Calculated values of minimum direct gap, effective electron mass and mean nearest-neighbour distance across crystals of space group P3m1

The table below lists the calculated minimum direct gap, effective electron mass and mean nearest-neighbour distance of 11 crystals of space group P3m1. All values were obtained with r2SCAN+rVV10 in VASP.

| crystal | minimum direct gap (eV) | electron mass (mₑ) | mean nearest-neighbour distance (Å) |
|---|---|---|---|
| LaScO3 | 4.194 | 1.02 | 2.193 |
| ScAlGaN3 | 2.430 | 0.50 | 2.105 |
| CdPbTeSe | 1.711 | 0.35 | 2.770 |
| Zr2Sn2SeS7 | 1.383 | 0.61 | 2.579 |
| Al3SbAs2 | 1.182 | 0.33 | 2.487 |
| BePbS2 | 1.132 | 0.50 | 2.307 |
| ScGeBi3Se7 | 0.919 | 0.20 | 2.800 |
| ScGe2BiTe5 | 0.716 | 0.27 | 2.942 |
| In2TeSe | 0.535 | 0.09 | 2.743 |
| W3Te4Se2 | 0.427 | 0.43 | 2.664 |
| Al3B5P2N6 | 0.334 | 0.06 | 1.706 |

- The effective electron mass ranges from 0.06 mₑ for Al3B5P2N6 up to 1.02 mₑ for LaScO3.
- The minimum direct gap and the effective electron mass largely move together, so a larger minimum direct gap mostly comes with a larger effective electron mass.
- Compare ScGeBi3Se7 with W3Te4Se2. The minimum direct gap is larger for ScGeBi3Se7 (0.919 eV against 0.427 eV), but the effective electron mass of ScGeBi3Se7 is smaller (0.20 mₑ against 0.43 mₑ).
- The comparison of CdPbTeSe with BePbS2 departs from the tendency as well, since CdPbTeSe has the larger minimum direct gap, 1.711 eV compared with 1.132 eV, while its effective electron mass is smaller, at 0.35 mₑ against 0.50 mₑ.